The table below collects the Debye temperature and shear modulus of 12 crystals of three elements, all of which were calculated with PBEsol in the unnamed plane-wave code.

| crystal | structure | elastic Debye temperature (K) | shear modulus (GPa) |
|---|---|---|---|
| Nb4CN3 | Fmm2 | 742.89 | 202 |
| Si3Ge3N8 | C2 | 769.74 | 121 |
| TaMoO4 | Cmmm | 547.41 | 114 |
| AlGaCo2 | Heusler | 518.85 | 97 |
| InWO3 | cubic perovskite | 463.41 | 96 |
| TaNb4Mo5 | P4/mmm | 385.11 | 90 |
| CoSnPb | Ima2 | 255.60 | 47 |
| PbSnS2 | P4/mmm | 252.12 | 32 |
| CuPSe | Pnma | 294.49 | 28 |
| Na2PdC2 | P-3m1 | 327.79 | 22 |
| CsLaS2 | R-3m | 232.36 | 22 |
| Cs2HfI6 | Fm-3m | 101.95 | 6 |

Of all the crystals listed, Nb4CN3 shows the highest shear modulus (202 GPa), while the lowest shear modulus belongs to Cs2HfI6 (6 GPa). As a rough tendency, rather than a strict rule, the shear modulus is higher for those crystals whose Debye temperature is higher. An exception can be seen in Na2PdC2 compared with PbSnS2, since Na2PdC2 has a higher Debye temperature (327.79 K as opposed to 252.12 K) but a lower shear modulus (22 GPa as opposed to 32 GPa).